**Worked example: elastic constant C12, elastic constant C11 and mean nearest-neighbour distance of crystals that contain tellurium**

Here we look at 10 crystals that contain tellurium. Their elastic constant C12, elastic constant C11 and mean nearest-neighbour distance, given in the table, come from calculations with PET-MAD-S 1.6 carried out in UPET. The mean atomic mass is simply obtained from the formula of each crystal, not from the calculations.

```
crystal,structure,C12 (GPa),C11 (GPa),mean atomic mass (u),mean nearest-neighbour distance (Å)
BeTe,wurtzite,33,107.59,68.3,2.4517
Cu2TeS,I-42d,77,83.53,71.7,2.3130
LiInTe2,P3m1,21,44.47,94.2,2.7298
Zn2CdTe2Se,P3m1,29,72.87,96.2,2.5899
MgCu2SnTe4,I-4,39,58.43,97.6,2.6372
YTe,rock salt,18,147.66,108.3,3.0769
MgZn5Hg2Te8,P3m1,32,68.57,110.8,2.6867
CdPbTeS,P3m1,27,55.52,119.8,2.7752
LaTe,rock salt,18,142.03,133.3,3.2252
CdHg2Te2Se,P3m1,31,61.32,141.3,2.7582
```

In this set of crystals, knowing the elastic constant C12 tells us little about the elastic constant C11. The elastic constant C11 ranges from 44.47 GPa for LiInTe2 up to 147.66 GPa for YTe.